# Table of mean nearest-neighbour distance and minimum direct gap: crystals of three elements

For 15 crystals of three elements, mean nearest-neighbour distance and minimum direct gap were calculated with PBE in GPAW, and the table gives the results. The mean atomic mass column follows directly from each formula.

| crystal | structure | mean nearest-neighbour distance (Å) | minimum direct gap (eV) | mean atomic mass (u) |
|---|---|---|---|---|
| Ga2InN3 | I-4m2 | 2.0307 | 0.520 | 49.38 |
| TaClO2 | P4/mmm | 2.0838 | 2.130 | 62.10 |
| ZnWO4 | P2/c | 1.8844 | 2.850 | 52.20 |
| TiGeO4 | F-43m | 1.7716 | 4.224 | 30.75 |
| Cd2SiO4 | I-42d | 1.8224 | 1.626 | 45.27 |
| Si5GeN8 | R-3m | 1.8328 | 2.369 | 23.22 |
| AlCuSe2 | I-42d | 2.4346 | 0.846 | 62.12 |
| SiSb2O5 | Cmc2_1 | 1.8306 | 2.854 | 43.95 |
| CsNaTe | P4/nmm | 3.2329 | 1.423 | 94.50 |
| ZnCd2Se3 | P3m1 | 2.5772 | 0.557 | 87.85 |
| SrPbSe2 | R-3m | 3.1350 | 1.456 | 113.19 |
| Zn4S3O | P-43m | 2.1733 | 1.054 | 46.71 |
| K2SnCl6 | P4/mnc | 2.6573 | 2.695 | 45.51 |
| MnCdTe2 | I-42d | 2.7669 | 1.398 | 105.64 |
| RbGeBr3 | cubic perovskite | 3.0126 | 0.649 | 79.56 |

Where the mean atomic mass is higher, the mean nearest-neighbour distance is mostly larger too. TaClO2 and K2SnCl6 go against this tendency. The mean atomic mass of TaClO2 is 62.10 u and that of K2SnCl6 is 45.51 u, but the mean nearest-neighbour distance of TaClO2, 2.0838 Å, is smaller than that of K2SnCl6, 2.6573 Å. The largest mean nearest-neighbour distance is that of CsNaTe, at 3.2329 Å, and the smallest is that of TiGeO4, at 1.7716 Å.